### Log entry: distance to the site's neighbours and change in volume per atom of platinum-doped crystals

Here are distance to the site's neighbours and change in volume per atom for 10 platinum-doped crystals. All values come from PBE calculations run in VASP.

```
crystal   crystal structure                      defect  mean distance to neighbours (Å)  change in volume (%)
ScFeO3                  R32  Pt-doped, cell of 40 atoms                           2.0521                 -0.24
Co2NiSi6             I4/mmm  Pt-doped, cell of 36 atoms                           2.4684                  1.86
HfNi2           cubic Laves  Pt-doped, cell of 24 atoms                           2.5345                  1.73
Al4CuRh                I422  Pt-doped, cell of 24 atoms                           2.6056                  0.51
CoSi                  P2_13  Pt-doped, cell of 32 atoms                           2.6162                  2.11
AlNiCu                 P3m1  Pt-doped, cell of 27 atoms                           2.6559                  1.53
ZnPd                 P4/mmm  Pt-doped, cell of 32 atoms                           2.7520                  0.07
Pd                      fcc  Pt-doped, cell of 27 atoms                           2.7859                  0.04
TiAl4Cu               I-4m2  Pt-doped, cell of 24 atoms                           2.7931                  0.34
MgRuSn4              I4/mcm  Pt-doped, cell of 24 atoms                           2.9270                  2.22
```

There is no obvious pattern linking distance to the site's neighbours to change in volume per atom among these crystals. Pt-doped MgRuSn4 comes out with the largest distance to the site's neighbours, 2.9270 Å. The smallest distance to the site's neighbours belongs to Pt-doped ScFeO3, at 2.0521 Å.